**Table of films that contain magnesium with their computed surface energy and mean nearest-neighbour distance**

The table below lists 16 films that contain magnesium with their surface energy and mean nearest-neighbour distance. All of these values come from SevenNet-l3i5 calculations run in SevenNet 0.13.0.

```
crystal           crystal structure    film  surface energy (J/m²)  mean nearest-neighbour distance (Å)
Mg2Cd3Te4Se(010)                 Cm   9.2 Å                    0.2                               2.7174
MgSnBi2(11-20)                  R3m   4.8 Å                    0.3                               2.8931
Mg3Te2S(11-20)                 P3m1   8.7 Å                    0.3                               2.5850
MgSnPb4S6(110)                 P2/m   7.2 Å                    0.3                               2.6154
MgZn2Se3(11-20)                P3m1   4.1 Å                    0.3                               2.4164
MgGaIn2(110)                  I-4m2   8.8 Å                    0.4                               3.0835
Li2Mg(100)                     Cmcm   7.3 Å                    0.4                               2.8360
Mg5Ge(10-10)                    R32   7.8 Å                    0.4                               2.8377
MgSi(010)                       P-1  11.5 Å                    0.5                               2.5708
MgZn2S3(11-20)                 P3m1   5.8 Å                    0.5                               2.3159
La2MgMnO6(11-20)                R-3  11.0 Å                    1.0                               2.0173
MgSiO3(0001)                    R-3  18.3 Å                    1.0                               1.8266
MgTi2O5(010)                   Cmcm   9.8 Å                    1.1                               1.8789
MgGa3Ni4(10-10)                R-3m   5.9 Å                    1.2                               2.4351
MgB2(10-11)                  P6/mmm  10.6 Å                    1.6                               1.9399
MgFeB4(11-20)                P6/mmm   7.5 Å                    1.6                               1.9144
```

The mean nearest-neighbour distance spans from 1.8266 Å for MgSiO3(0001) up to 3.0835 Å for MgGaIn2(110). As a rough pattern, crystals with a larger mean nearest-neighbour distance tend to have a lower surface energy, though not every pair follows it. Not every pair fits. For MgGaIn2(110) the mean nearest-neighbour distance is 3.0835 Å and for Mg2Cd3Te4Se(010) it is 2.7174 Å, so MgGaIn2(110) is ahead there. Its surface energy, however, is higher: 0.4 J/m² for MgGaIn2(110), 0.2 J/m² for Mg2Cd3Te4Se(010). For MgZn2Se3(11-20) and MgGa3Ni4(10-10) the mean nearest-neighbour distance is almost equal, 2.4164 Å versus 2.4351 Å. The surface energy is not: 0.3 J/m² versus 1.2 J/m².